## Calculated band gap and effective electron mass for crystals that contain bromine

For 14 crystals that contain bromine, the table gives the band gap and effective electron mass as calculated with PBE in GPAW. Structures were not relaxed with the method used here but earlier, with PBEsol. With PBE, calculated band gaps usually come out smaller than the measured values.

| crystal | structure | band gap (eV) | electron mass (mₑ) |
|---|---|---|---|
| Cu4BrCl3 | P3m1 | 0.384 | 0.17 |
| Rb2Ge2Br3Cl3 | P-4m2 | 0.423 | 0.10 |
| Rb2Sn2BrCl5 | Cmmm | 0.664 | 0.21 |
| Sb3Se4Br | C2/m | 0.708 | 0.25 |
| Ag5Br2Cl3 | Immm | 0.756 | 0.23 |
| ZnSnBr6 | R-3 | 0.796 | 0.28 |
| Rb2PdBr4 | P4/mmm | 1.256 | 0.80 |
| CsSnIBrCl | Pmmm | 1.370 | 0.71 |
| Au4BrCl3 | Imm2 | 1.867 | 0.75 |
| Au2BrCl | I4_1md | 1.898 | 0.68 |
| Sr2BBrN2 | R-3m | 2.529 | 0.38 |
| LaYBr6 | P-6 | 3.184 | 1.91 |
| LaYBr3Cl3 | P-6 | 3.504 | 2.01 |
| Na5Br2Cl3 | Immm | 4.377 | 0.36 |

The effective electron mass ranges from 0.10 mₑ for Rb2Ge2Br3Cl3 to 2.01 mₑ for LaYBr3Cl3. A larger effective electron mass mostly goes with a larger band gap in this table. Compare Rb2PdBr4 with Na5Br2Cl3. The effective electron mass of Rb2PdBr4 is larger (0.80 mₑ against 0.36 mₑ), while its band gap is smaller (1.256 eV against 4.377 eV).